## Point defects in crystals that contain arsenic: change in volume per atom and distance to the site's neighbours

The table lists change in volume per atom and distance to the site's neighbours for 8 point defects in crystals that contain arsenic, all calculated with PBEsol in VASP.

| crystal | crystal structure | defect | change in volume (%) | mean distance to neighbours (Å) |
|---|---|---|---|---|
| Sr2Sc2As2C | P-6m2 | P-doped, cell of 28 atoms | 3.858 | 2.6303 |
| Al2Ga2InAs5 | R3m | 25% Sn | 3.509 | 2.6877 |
| In2AsP | Cm | 25% Se, −1.5% biaxial strain in the (10-10) plane | 2.732 | 2.7125 |
| Ga2InBAs4 | Pm | Sn-doped, cell of 32 atoms | 1.879 | 2.6801 |
| Li2Fe2AsP | P4mm | 25% Mg | 1.335 | 2.7551 |
| In3SbAsP | P3m1 | 25% S | 0.268 | 2.6271 |
| Ga2SbAs | P3m1 | P-doped, cell of 36 atoms | −0.643 | 2.4205 |
| SrCd2As2 | P-3m1 | Ca-doped, cell of 30 atoms | −0.963 | 3.0831 |

Of all entries, Ca-doped SrCd2As2 comes out with the largest distance to the site's neighbours (3.0831 Å) and P-doped Ga2SbAs with the smallest distance to the site's neighbours (2.4205 Å). Plotted against each other, distance to the site's neighbours and change in volume per atom scatter without a clear trend in this set.

The distance to the site's neighbours of P-doped Sr2Sc2As2C is 2.6303 Å, close to the 2.6271 Å of In3SbAsP with 25% S, yet the change in volume per atom is 3.858 % for one and 0.268 % for the other. Mean distance to the site's neighbours: 2.5961 Å for the 3 crystals that contain gallium, 2.7616 Å for all others.